## Calculated density of states near the Fermi level and net spin moment per atom of crystals that contain cobalt

For 6 crystals that contain cobalt, density of states near the Fermi level and net spin moment per atom were calculated with WC in SIESTA 5.4.2 and are tabulated below. The geometries come from an earlier LDA relaxation.

```
crystal,structure,DOS within 0.2 eV of the Fermi level (states/eV per atom),net moment per atom (μB)
Mn2Fe5Co3,P4/mmm,1.0,1.86
Fe5Co3Pd2,P4/mmm,0.7,1.94
MnCoNi3Pt3,P-4m2,1.3,0.04
Co4Ni3Cu,Pmmm,1.1,1.06
Fe5Co3Pt2,P4/mmm,0.7,1.92
Fe5Co3Ni2,P4/mmm,1.0,1.99
```

Crystals whose net spin moment per atom is larger tend to have a lower density of states near the Fermi level. Compared with Fe5Co3Pt2, Fe5Co3Ni2 has a larger net spin moment per atom (1.99 μB, 1.92 μB) and still a higher density of states near the Fermi level (1.0 states/eV per atom, 0.7 states/eV per atom). Crystals that contain nickel (3 in all) average 1.1 states/eV per atom in density of states near the Fermi level, against 0.8 states/eV per atom for the remaining ones.